# Computed values of defect formation energy, outward shift of the neighbours and maximum shift of a host atom for germanium vacancies in crystals that contain germanium

Listed below are the calculated defect formation energy, outward shift of the neighbours and maximum shift of a host atom of 13 germanium vacancies in crystals that contain germanium. All values come from PBEsol calculations carried out in GPAW.

| crystal | crystal structure | defect | defect formation energy (eV) | mean outward shift of neighbours (Å) | max. shift of a host atom (Å) |
|---|---|---|---|---|---|
| Ge5C | I-4m2 | Ge vacancy (site 1 of 3), cell of 29 atoms | 0.32 | −0.45 | 0.5 |
| GeSe | R3m | Ge vacancy, cell of 31 atoms | 0.74 | 0.02 | 0.1 |
| SiGe5N8 | Pm | Ge vacancy (site 1 of 5), cell of 27 atoms | 9.33 | −0.01 | 0.2 |
| HfGe2 | Cmcm | Ge vacancy (6-fold site), cell of 29 atoms | 1.03 | −0.09 | 0.4 |
| CaBe2Ge2 | P4/nmm | Ge vacancy (5-fold site), cell of 29 atoms | 2.69 | 0.09 | 0.1 |
| Ge2SeS | – | Ge vacancy (next to 2 S and 1 Se), sheet, cell of 31 atoms | 0.91 | 0.25 | 0.3 |
| GeO2 | P3_121 | Ge vacancy, cell of 26 atoms | 11.92 | −0.23 | 0.6 |
| SiGe | Cm | Ge vacancy (site 6 of 6), cell of 23 atoms | 2.27 | −0.17 | 0.4 |
| Ge3Pb | P-4m2 | Ge vacancy (next to 2 Ge and 2 Pb), cell of 31 atoms | 0.90 | −0.43 | 0.6 |
| Si4Ge5Sn | I-4 | Ge vacancy (next to 4 Si), cell of 39 atoms | 3.41 | −0.47 | 0.5 |
| SiGe5 | Imm2 | Ge vacancy (next to 3 Ge and 1 Si), cell of 29 atoms | 2.72 | −0.39 | 0.5 |
| GeTe | R3m | Ge vacancy, cell of 31 atoms | 0.68 | 0.00 | 0.1 |
| Ta2W2Si5Ge3 | Pm | Ge vacancy (next to 2 Ge, 3 Si, 2 Ta and 3 W), cell of 23 atoms | 2.55 | −0.04 | 0.1 |

- The outward shift of the neighbours ranges from −0.47 Å for the Ge vacancy in Si4Ge5Sn to 0.25 Å for the Ge vacancy in Ge2SeS.
- As a general tendency, the outward shift of the neighbours is smaller where the maximum shift of a host atom is larger.
- The tendency does not hold for every pair. For the Ge vacancy in Ge2SeS, the maximum shift of a host atom is larger than for the Ge vacancy in Ta2W2Si5Ge3 (0.3 Å and 0.1 Å), but the outward shift of the neighbours is larger (0.25 Å and −0.04 Å).
- A further exception is the Ge vacancy in GeO2. Its maximum shift of a host atom of 0.6 Å is larger than the 0.5 Å of the Ge vacancy in Ge5C, yet its outward shift of the neighbours, −0.23 Å, is larger than that of the Ge vacancy in Ge5C (−0.45 Å).

The defect energies are for neutral defects, with atoms exchanged with the pure elements.